### Calculated band gaps for crystals of space group I4_1/amd

Using GPAW at the HSE06@PBE level, we computed the band gaps of 9 crystals of space group I4_1/amd. The table collects these results. The crystal structures had been relaxed with PBE before these calculations. The mean atomic mass in the table is not a result of the calculations. It follows from the formula alone.

```
crystal	mean atomic mass (u)	band gap (eV)
HfSe2	112	1.0
NaReS4	56	1.1
GaAlN2	31	3.1
MgZnO2	30	3.5
GeO2	35	3.7
WPbO4	76	5.1
TaBO4	43	5.4
ZrO2	41	5.8
HfO2	70	6.2
```

The band gap ranges from 1.0 eV for HfSe2 to 6.2 eV for HfO2. Knowing the mean atomic mass of a crystal here tells us little about its band gap. Split the table into the 6 crystals that contain oxygen and the rest. The mean band gap is 5.0 eV in the first group and 1.7 eV in the second.